**Table of computed estimated Vickers hardness, bulk modulus and longitudinal speed of sound for crystals of space group Pm that contain nitrogen**

Listed below are 13 crystals of space group Pm that contain nitrogen together with their estimated Vickers hardness, bulk modulus and longitudinal speed of sound. These quantities were computed with PET-OMat-S, and the calculations were run in UPET 0.3.1.

| crystal | estimated Vickers hardness (GPa) | bulk modulus (GPa) | longitudinal speed of sound (km/s) |
|---|---|---|---|
| AlGaB2N4 | 19.20 | 233.9 | 9.781 |
| Al3GaP2N2 | 10.01 | 117.2 | 7.909 |
| Al3Ga3In2N8 | 13.88 | 159.0 | 7.280 |
| AlGa3In2N6 | 12.73 | 147.9 | 6.659 |
| Al2Ga4P3N3 | 8.82 | 102.8 | 6.612 |
| SiGeSnN4 | 7.75 | 145.4 | 6.598 |
| Si3Sn3N8 | 8.59 | 131.9 | 6.560 |
| AlIn3N4 | 9.92 | 133.1 | 6.018 |
| SiGeSn4N8 | 5.96 | 128.2 | 5.802 |
| Ge2SnN4 | 8.41 | 106.5 | 5.775 |
| GaIn3N4 | 9.53 | 127.4 | 5.690 |
| AlGa2As2N | 7.13 | 81.2 | 5.438 |
| GaIn3As2N2 | 4.80 | 75.6 | 4.461 |

The values of the longitudinal speed of sound span the interval between 4.461 km/s, found for GaIn3As2N2, and 9.781 km/s, found for AlGaB2N4. In general, the longitudinal speed of sound tends to be higher where the estimated Vickers hardness is higher. One deviation concerns GaIn3N4 and SiGeSnN4. The estimated Vickers hardness is higher for GaIn3N4, at 9.53 GPa against 7.75 GPa, but the longitudinal speed of sound of GaIn3N4, 5.690 km/s, is lower than that of SiGeSnN4, 6.598 km/s.